## The band gap and electron affinity of sheets that contain sulfur from calculation

For each of 13 sheets that contain sulfur, the table gives the band gap and electron affinity as calculated with HSE06+D3 in VASP.

```
crystal             form  band gap (eV)  electron affinity (eV)
SbS2        single layer          2.141                     3.1
InSbS           4 layers          1.772                     3.6
As2Te2S         2 layers          1.216                     3.9
WMoS4       single layer          2.321                     3.9
InS             4 layers          1.952                     4.5
SiS             4 layers          0.897                     4.5
ZrS3        single layer          2.033                     4.6
SiS2            3 layers          2.267                     4.7
SnS2            3 layers          2.448                     4.9
ZrHf4S10        2 layers          1.992                     5.0
PdPt3S8         2 layers          1.469                     5.1
V2Pd3S8         3 layers          2.277                     5.1
Hf2TiSe4S2      2 layers          0.904                     5.1
```

Although WMoS4 and V2Pd3S8 match closely in band gap (2.321 eV against 2.277 eV), their electron affinity is clearly different (3.9 eV against 5.1 eV). The electron affinity does not follow the band gap in any clear way here.